Maximum atomic spin moment and gap between filled and empty levels of point defects in crystals that contain aluminium

Listed below are 7 point defects in crystals that contain aluminium with their maximum atomic spin moment and gap between filled and empty levels, all calculated with PBE using SIESTA 5.4.2. The structures were not relaxed with the method used here but with PBEsol.

| crystal | crystal structure | defect | max. spin moment of an atom (μB) | gap between filled and empty levels (eV) |
|---|---|---|---|---|
| Al2CoO4 | spinel | Co-on-Al antisite, cell of 28 atoms | 2.568 | 0.612 |
| Al3BN4 | P-42m | Al vacancy (site 2 of 2), +2.4% biaxial strain in the (001) plane, cell of 31 atoms | 0.530 | 0.423 |
| AlBN2 | P3m1 | Al vacancy, −1% biaxial strain in the (0001) plane, cell of 35 atoms | 0.690 | 0.180 |
| AlGa5N6 | Cm | Ga vacancy (site 4 of 5), cell of 35 atoms | 0.654 | 0.117 |
| Li2AlGaO4 | C2/m | Al vacancy, cell of 31 atoms | 0.398 | 0.000 |
| Na3AlP2 | Ibam | Al vacancy, cell of 23 atoms | 0.531 | 0.000 |
| Sc3Al2N5 | C2/m | Si-doped, cell of 30 atoms | 0.317 | 0.000 |

A larger gap between filled and empty levels mostly goes with a larger maximum atomic spin moment in this table. An exception appears when the Al vacancy in Al3BN4 is compared with the Ga vacancy in AlGa5N6. With a gap between filled and empty levels of 0.423 eV against 0.117 eV, the Al vacancy in Al3BN4 has the larger gap between filled and empty levels, while its maximum atomic spin moment (0.530 μB) is smaller than that of the Ga vacancy in AlGa5N6 (0.654 μB).